**Table of minimum direct gaps for crystals that contain oxygen**

The following 11 crystals that contain oxygen are shown with minimum direct gaps. The calculations used Hartree-Fock and were run in VASP 6.6.1. The structures were not relaxed with the method used here. They were relaxed with r2SCAN first. The mean atomic mass is fixed by the formula. It is not an output of the calculations.

| crystal | mean atomic mass (u) | minimum direct gap (eV) |
|---|---|---|
| PbO2 (Pa-3) | 80 | 6.8 |
| Ca2SO (Pmma) | 32 | 8.3 |
| Ba2SO (Pmma) | 81 | 8.3 |
| Zn3CdO4 (R-3m) | 47 | 10.8 |
| SnO2 (rutile) | 50 | 12.1 |
| CaNbVO6 (Cm) | 31 | 12.6 |
| MgZn3O4 (R-3m) | 36 | 12.7 |
| BaTiO3 (R3m) | 47 | 13.0 |
| CeO2 (fluorite) | 57 | 14.3 |
| ZrHfO4 (P-4m2) | 56 | 15.0 |
| LuScAs2O8 (I-4m2) | 41 | 15.5 |

Of these crystals, LuScAs2O8 has the largest minimum direct gap, at 15.5 eV. PbO2 has the smallest minimum direct gap, at 6.8 eV. The mean atomic mass and the minimum direct gap show no clear relation here.